Data set: crystals of four elements and their effective hole mass and effective electron mass

The effective hole mass and effective electron mass of 14 crystals of four elements are given below. These values come from calculations with PBE in GPAW. All crystal structures had been optimized with r2SCAN before the calculations. The calculations do not produce the mean atomic mass. That value is fixed by the composition of each crystal.

| crystal | structure | hole mass (mₑ) | electron mass (mₑ) | mean atomic mass (u) |
|---|---|---|---|---|
| Zn2Cd9HgS12 | Cm | 0.336 | 0.12 | 72 |
| Y2TaNbO8 | P2 | 1.832 | 3.70 | 48 |
| Tl3AsSe2S | Cm | 0.405 | 0.36 | 125 |
| TaPb2BiO6 | C2/m | 0.480 | 0.45 | 90 |
| Sr3HfPb2O9 | Cmmm | 1.296 | 0.21 | 67 |
| SrZrAl2O6 | P4/mmm | 0.797 | 0.62 | 33 |
| Mg2HgPbSe4 | P3m1 | 0.312 | 0.14 | 97 |
| Cs2Ta2Se3S3 | P3m1 | 0.935 | 1.94 | 96 |
| Mg3Zn3Se5S | Cm | 0.355 | 0.14 | 58 |
| SnPbBr2F2 | P4mm | 1.387 | 0.41 | 87 |
| BaZr2PbO6 | Amm2 | 1.655 | 0.64 | 62 |
| LaTaPb2O6 | C2/m | 0.877 | 0.37 | 83 |
| CaZrAl2O6 | P4/mmm | 0.775 | 0.61 | 28 |
| ZrTiGe2O6 | I4mm | 0.683 | 0.46 | 38 |

For Y2TaNbO8 the effective electron mass is 3.70 mₑ, the largest value in the table. For Zn2Cd9HgS12 it is 0.12 mₑ, the smallest value. Next we compare the effective electron mass with the effective hole mass. Crystals with a larger effective electron mass mostly have a larger effective hole mass as well. An example against the trend is ZrTiGe2O6 compared with Sr3HfPb2O9. With 0.46 mₑ against 0.21 mₑ, ZrTiGe2O6 has the larger effective electron mass. Its effective hole mass, however, is smaller: 0.683 mₑ against 1.296 mₑ. Next, compare SrZrAl2O6 with SnPbBr2F2. This comparison also goes against the tendency. The effective electron mass is 0.62 mₑ for SrZrAl2O6 and 0.41 mₑ for SnPbBr2F2, so the effective electron mass of SrZrAl2O6 is larger. The effective hole mass is 0.797 mₑ for SrZrAl2O6 and 1.387 mₑ for SnPbBr2F2. Thus the effective hole mass of SrZrAl2O6 is smaller than that of SnPbBr2F2. Split the table into two groups. The 4 crystals that contain tantalum have a mean effective electron mass of 1.61 mₑ. The others have a mean of 0.37 mₑ.